Computed values of mean nearest-neighbour distance, density and band gap for crystals that contain sulfur

For this report I calculated the mean nearest-neighbour distance, density and band gap of 9 crystals that contain sulfur with r2SCAN+D3(BJ), using VASP, and the results are collected in the table. The column with the mean atomic mass only depends on the formula, so it is not a calculated result.

```
crystal     structure  mean nearest-neighbour distance (Å)  mean atomic mass (u)  density (g/cm³)  band gap (eV)
VWS4               Cm                                2.357                    61            5.784           0.00
Nb2WMoS8         P3m1                                2.435                    60            5.363           0.00
MgCdS2           P3m1                                2.462                    50            3.526           2.53
Mo2Se3S         P-6m2                                2.495                    77            6.451           0.44
PdPtTe2S2          Pm                                2.497                   103            8.161           0.00
In5BiS9            Cm                                2.556                    71            5.112           1.56
HfSn2S6         P-3m1                                2.557                    68            4.944           1.50
HfTiTeSe2S       P3m1                                2.596                    91            6.218           0.00
SbSI             Pnma                                2.687                    94            5.160           1.90
```

The mean nearest-neighbour distance ranges from 2.357 Å for VWS4 to 2.687 Å for SbSI. In general I found that a higher mean atomic mass goes together with a larger mean nearest-neighbour distance, but not in every case. For VWS4 and MgCdS2, the relation is reversed. The mean atomic mass of VWS4 is higher (61 u against 50 u), but its mean nearest-neighbour distance is smaller (2.357 Å against 2.462 Å). Likewise, Mo2Se3S has a higher mean atomic mass than HfSn2S6 (77 u and 68 u), while the mean nearest-neighbour distance I calculated for Mo2Se3S, 2.495 Å, is smaller than the 2.557 Å I got for HfSn2S6.